This table holds calculated density, net spin moment per atom and mean nearest-neighbour distance for 12 crystals of space group Cm that contain oxygen. The method was PBEsol, run in VASP 6.6.1.

```
crystal	density (g/cm³)	net moment per atom (μB)	mean nearest-neighbour distance (Å)
FeHO2	4.1	0.0	1.3828
CrHO2	4.3	0.0	1.3901
Mn2WSiO7	5.2	0.9	1.7762
Mn2MoGeO7	4.6	0.9	1.8237
Ti2TaVO8	5.2	0.2	1.8730
Gd2AlGaO6	6.4	1.4	1.9436
Zn2CuO3	5.8	0.1	1.9469
Ta2FeBiO8	8.2	0.4	1.9850
FeCuSO	5.4	0.0	1.9961
Mg3Mn2CdO6	4.2	0.8	2.0054
MgCd2CoO4	5.6	0.0	2.0206
Ti2FeSeO3	5.4	0.3	2.0227
```

Take the averages. The 3 crystals that contain manganese come to 0.9 μB in net spin moment per atom, and the rest to 0.3 μB. Do not look for a pattern between net spin moment per atom and density here. The table shows none.